Computed band gap and effective electron mass of some crystals that contain germanium

Here we compare 10 crystals that contain germanium by their band gap and effective electron mass. The values are not measured but calculated, with PBE+D3 in CP2K. The calculations use structures that had previously been relaxed with PBEsol.

\begin{tabular}{lrrr}
\hline
crystal & structure & band gap (eV) & electron mass (mₑ) \\
\hline
Li2GeO3 & Cmc2\_1 & 3.7 & 0.53 \\
Si3Ge3N8 & Pm & 3.5 & 0.43 \\
Si3Ge3N8 & P-6 & 3.4 & 0.41 \\
SiGe5N8 & F-43m & 2.0 & 0.36 \\
Si3Ge3N8 & R3 & 3.1 & 0.36 \\
Mg2SiGeN4 & Pc & 3.5 & 0.30 \\
Ge2SiN4 & Cc & 2.5 & 0.30 \\
In2Ge2O7 & C2/m & 2.0 & 0.24 \\
Zn4Si2GeSnN8 & P1 & 2.1 & 0.24 \\
Cd4Si2GeSnN8 & P1 & 1.1 & 0.19 \\
\hline
\end{tabular}

Looking down the column for band gap, we find the largest value for Li2GeO3 (3.7 eV) and the smallest for Cd4Si2GeSnN8 (1.1 eV). Crystals with a larger effective electron mass mostly have a larger band gap as well. Compare SiGe5N8 with Mg2SiGeN4. The effective electron mass of SiGe5N8 is 0.36 mₑ, that of Mg2SiGeN4 0.30 mₑ, and yet the band gap of SiGe5N8 (2.0 eV) is smaller than that of Mg2SiGeN4 (3.5 eV).

Calculations with PBE+D3 generally underestimate band gaps compared with measurement.